### Calculated Poisson's ratio, Debye temperature and lattice parameter c for crystals of space group P4/mmm

This file holds Poisson's ratio, Debye temperature and lattice parameter c for 6 crystals of space group P4/mmm. The values come from optB86b-vdW calculations run in VASP. Unlike the other values, the mean atomic mass does not come from the calculations. It is fixed by the formula.

```
crystal  mean atomic mass (u)  Poisson's ratio  elastic Debye temperature (K)   c (Å)
YScN2                      40             0.20                          725.6  4.6971
AlRu2Si                    64             0.28                          542.6  5.9345
ZrTaC2                     74             0.21                          642.3  4.5545
TaMoC2                     75             0.25                          624.1  4.4141
CuIr                      128             0.36                          304.6  3.7383
NbIr                      143             0.32                          366.5  3.8745
```

Debye temperature and Poisson's ratio rank the crystals in opposite order, with no exceptions. CuIr has the highest Poisson's ratio in the table, 0.36. YScN2 has the lowest Poisson's ratio, 0.20.